Calculated surface energy and work function for films with (001) faces

The values in the table are computed ones: the surface energy and work function of 8 films with (001) faces, from PBEsol runs in Quantum ESPRESSO.

\begin{tabular}{lrrrr}
\hline
crystal & crystal structure & film & surface energy (J/m²) & work function (eV) \\
\hline
NiPdGe(001) & P4/nmm & 12.4 Å & 1.3 & 4.44 \\
VC(001) & rock salt & 14.4 Å & 1.5 & 4.34 \\
Mg4Sb2O(001) & I4/mmm & 21.6 Å & 0.5 & 4.29 \\
NbAl12(001) & Im-3 & 11.4 Å & 1.2 & 4.17 \\
Al4Cu(001) & Immm & 21.1 Å & 1.0 & 3.99 \\
Mo(001) & bcc & 9.4 Å & 3.6 & 3.98 \\
Ti2O3(001) & Pnma & 8.1 Å & 2.1 & 3.46 \\
La(001) & fcc & 5.1 Å & 0.9 & 2.87 \\
\hline
\end{tabular}

Among these crystals, Mg4Sb2O(001) has the lowest surface energy, 0.5 J/m², while Mo(001) has the highest surface energy, 3.6 J/m². Knowing the surface energy of a crystal in this table tells you little about its work function.